**The Young's modulus, elastic constant C12 and Poisson's ratio of crystals that contain lanthanum**

Here we look at 17 crystals that contain lanthanum. For each one, the table gives the Young's modulus, elastic constant C12 and Poisson's ratio as calculated with PET-OMat-S using UPET.

| crystal | structure | Young's modulus (GPa) | C12 (GPa) | Poisson's ratio |
|---|---|---|---|---|
| La2AlCoO6 | P4/mmm | 279.64 | 101.30 | 0.2370 |
| La2AlFeO6 | Fm-3m | 270.00 | 97.76 | 0.2266 |
| La2VAlO6 | P4/mmm | 228.00 | 115.79 | 0.2811 |
| LaMn4In8 | I4/mmm | 126.46 | 129.58 | 0.3722 |
| LaGa5Fe | P4/mmm | 121.87 | 23.87 | 0.2221 |
| LaFe3Sn2 | P6/mmm | 119.06 | 59.78 | 0.2394 |
| La2O3 | P-4m2 | 116.84 | 68.86 | 0.2864 |
| LaMgBN | P4/nmm | 116.77 | 90.64 | 0.2824 |
| LaZnFeO4 | R3m | 115.14 | 89.02 | 0.3470 |
| LaEuP2O8 | I-4m2 | 108.24 | 21.57 | 0.3262 |
| LaMg2Ge2 | P-3m1 | 60.36 | 36.36 | 0.3026 |
| LaFeBiO | P4/nmm | 57.45 | 74.18 | 0.3776 |
| LaPd2Si | R-3m | 56.20 | 86.31 | 0.3997 |
| La4Se3 | R-3m | 54.44 | 23.10 | 0.3130 |
| LaZnAg | P-6m2 | 45.40 | 53.25 | 0.3474 |
| LaMg | CsCl type | 38.63 | 29.63 | 0.3018 |
| LaAg2 | P6/mmm | 37.80 | 62.25 | 0.3734 |

Looking down the column, La2AlCoO6 has the highest Young's modulus in the table (279.64 GPa), while LaAg2 has the lowest (37.80 GPa). Next, compare Young's modulus and Poisson's ratio. In this table, a higher Young's modulus usually goes along with a lower Poisson's ratio. Looking closely, LaMn4In8 and LaMg do not fit the pattern. The Young's modulus is 126.46 GPa for LaMn4In8 and 38.63 GPa for LaMg, while the Poisson's ratio is 0.3722 for LaMn4In8 and 0.3018 for LaMg, so the Poisson's ratio of LaMn4In8 is higher. Likewise, comparing LaFeBiO and LaZnAg shows that the tendency does not always hold. The Young's modulus is higher for LaFeBiO (57.45 GPa) than for LaZnAg (45.40 GPa), but the Poisson's ratio is higher for LaFeBiO (0.3776) than for LaZnAg (0.3474). Here is another way to group the data. Taking only the 3 crystals that contain aluminium, the mean Young's modulus is 259.21 GPa. All the others give 83.90 GPa.